Computed densities of states near the Fermi level across crystals of space group Pmm2 that contain nitrogen

For this exercise we computed the densities of states near the Fermi level of 11 crystals of space group Pmm2 that contain nitrogen with r2SCAN, using GPAW 26.7.0, and collected the results in the following table. Unlike the other columns, the mean atomic mass was not calculated but simply follows from the formula of each crystal.

<table>
<tr><th>crystal</th><th>DOS within 0.2 eV of the Fermi level (states/eV per atom)</th><th>mean atomic mass (u)</th></tr>
<tr><td>TaNbN2</td><td>0.044</td><td>75.47</td></tr>
<tr><td>In4AsN3</td><td>0.083</td><td>72.03</td></tr>
<tr><td>TaNbW2C2N2</td><td>0.116</td><td>86.70</td></tr>
<tr><td>ZrHfNb2N4</td><td>0.417</td><td>63.94</td></tr>
<tr><td>HfTiNb2N4</td><td>0.433</td><td>58.52</td></tr>
<tr><td>HfNb2VN4</td><td>0.435</td><td>58.91</td></tr>
<tr><td>Nb3VCN3</td><td>0.510</td><td>47.96</td></tr>
<tr><td>NbVCN</td><td>0.516</td><td>42.47</td></tr>
<tr><td>TaNb3C2N2</td><td>0.534</td><td>63.96</td></tr>
<tr><td>Ti2CN</td><td>0.638</td><td>30.44</td></tr>
<tr><td>TiVN2</td><td>0.749</td><td>31.71</td></tr>
</table>

There is a general tendency in the table for the mean atomic mass to decrease as the density of states near the Fermi level increases. You can see an exception in TaNb3C2N2 and HfTiNb2N4: TaNb3C2N2 has the higher density of states near the Fermi level of the two, 0.534 states/eV per atom compared with 0.433 states/eV per atom, and still its mean atomic mass (63.96 u) is higher than that of HfTiNb2N4 (58.52 u). The density of states near the Fermi level ranges from 0.044 states/eV per atom for TaNbN2 up to 0.749 states/eV per atom for TiVN2. The 3 crystals that contain titanium have a mean density of states near the Fermi level of 0.607 states/eV per atom, while the others average 0.332 states/eV per atom.